Calculated values of density and volume per atom follow for 10 crystals of space group P3m1. Method: PBE+D3(BJ). Program: VASP. The calculations do not give the mean atomic mass. The formula fixes it.

```
crystal     density (g/cm³)  mean atomic mass (u)  volume per atom (Å³)
Ti3MoSeS7              4.10                  45.2                 18.32
Ti4TeSe3S4             4.72                  57.0                 20.04
HfTiS4                 4.85                  59.1                 20.23
V2Pt2TeS7              6.66                  70.3                 17.54
Mo4TeSe3S4             6.40                  73.0                 18.95
V2Te3Se                6.86                  93.9                 22.73
TiWTe2Se2              7.90                 107.5                 22.60
W3SnTe4S4              8.32                 109.1                 21.76
Sb8TeSe3               6.60                 111.5                 28.07
Bi7AsTe4               8.81                 170.7                 32.15
```

The volume per atom of Bi7AsTe4 is the largest in the set (32.15 Å³). The volume per atom of V2Pt2TeS7 is the smallest (17.54 Å³). In most cases, a higher mean atomic mass goes with a larger volume per atom. The trend fails for V2Pt2TeS7 and Ti4TeSe3S4. Of the two, V2Pt2TeS7 has the higher mean atomic mass, at 70.3 u against 57.0 u. Yet its volume per atom of 17.54 Å³ is smaller than the 20.04 Å³ of Ti4TeSe3S4. The same kind of exception occurs for Mo4TeSe3S4 and HfTiS4. Mo4TeSe3S4 has the higher mean atomic mass, 73.0 u compared with 59.1 u. Its volume per atom, however, is smaller, 18.95 Å³ compared with 20.23 Å³.